The table below lists the volume per atom, density and density of states near the Fermi level of 8 crystals of space group R3m, calculated at the PBE level with the unnamed code. Mean atomic mass is included for reference. It is set by the formula and is not a calculated quantity.

```
crystal      volume per atom (Å³)  mean atomic mass (u)  density (g/cm³)  DOS within 0.2 eV of the Fermi level (states/eV per atom)
MgSiGe                      20.38                  41.7             3.40                                                       0.27
ZnGeP2                      20.71                  50.0             4.01                                                       0.13
AlGaAsN                     16.23                  46.4             4.75                                                       0.33
ZnGeAs2                     23.68                  72.0             5.05                                                       0.17
ZnGeSb2                     29.70                  95.4             5.33                                                       0.23
LaY                         34.75                 113.9             5.44                                                       1.57
Ta2Si3Ge3C2                 16.14                  68.8             7.08                                                       0.52
Fe2Co2Ni                    11.28                  57.6             8.49                                                       0.95
```

Crystals whose density is higher mostly show a higher density of states near the Fermi level as well. ZnGeAs2 and MgSiGe are an exception: the density of ZnGeAs2 is higher (5.05 g/cm³ against 3.40 g/cm³), but its density of states near the Fermi level of 0.17 states/eV per atom is lower than that of MgSiGe (0.27 states/eV per atom).

Where a single element is exchanged for its heavier group neighbour, the density of states near the Fermi level goes up at each step (ZnGeP2 0.13 states/eV per atom, ZnGeAs2 0.17 states/eV per atom, ZnGeSb2 0.23 states/eV per atom). The 5 crystals that contain germanium have a mean density of states near the Fermi level of 0.26 states/eV per atom, against 0.95 states/eV per atom for the remainder. LaY shows the highest density of states near the Fermi level in the table, at 1.57 states/eV per atom, whilst ZnGeP2 shows the lowest, at 0.13 states/eV per atom.